Substitution energy, distance to the site's neighbours and change in volume per atom for a set of point defects in crystals that contain tantalum

Collected here are the substitution energy, distance to the site's neighbours and change in volume per atom of 11 point defects in crystals that contain tantalum, as obtained from rev-vdW-DF2 calculations in CP2K.

| crystal | crystal structure | defect | substitution energy (eV) | mean distance to neighbours (Å) | change in volume (%) |
|---|---|---|---|---|---|
| HfTaC2 | R-3m | W-doped, cell of 28 atoms | 1.6 | 2.227 | -0.57 |
| TaWSe2S2 | P3m1 | Cl-doped, cell of 24 atoms | 0.9 | 2.514 | -1.39 |
| TaWTe4 | P-6m2 | Nb-doped, cell of 24 atoms | -1.5 | 2.815 | -0.43 |
| TaTeSe | P-6m2 | Nb-doped, cell of 24 atoms | -0.4 | 2.824 | 0.01 |
| TaSnSe4 | P-3m1 | Sb-doped, cell of 24 atoms | 1.3 | 2.816 | 3.94 |
| TaMoSe4 | P-6m2 | Bi-doped, cell of 24 atoms | 4.3 | 2.826 | 4.33 |
| TaWMo2Se8 | Pmm2 | Sb-doped, cell of 24 atoms | 2.1 | 2.787 | 0.77 |
| TaSe2 | P6_3/mmc | Sb-doped, cell of 24 atoms | 3.5 | 2.800 | 3.42 |
| TaMoS4 | P-6m2 | As-doped, cell of 24 atoms | 2.5 | 2.648 | 0.74 |
| TaMoSe2S2 | P-6m2 | As-doped, cell of 24 atoms | 1.5 | 2.562 | -0.63 |
| HfTaTe4 | P-3m1 | Bi-doped, cell of 24 atoms | 3.5 | 3.041 | 3.41 |

Where the change in volume per atom is larger, the distance to the site's neighbours is mostly larger too. Sb-doped TaSe2 and Nb-doped TaTeSe run against this tendency: the change in volume per atom of Sb-doped TaSe2 is larger (3.42 % against 0.01 %), yet its distance to the site's neighbours is smaller (2.800 Å against 2.824 Å). Among these crystals, the largest change in volume per atom belongs to Bi-doped TaMoSe4 (4.33 %) and the smallest change in volume per atom to Cl-doped TaWSe2S2 (-1.39 %).

Energies of the defects are given for atoms exchanged with the pure elements, and the defects themselves are neutral.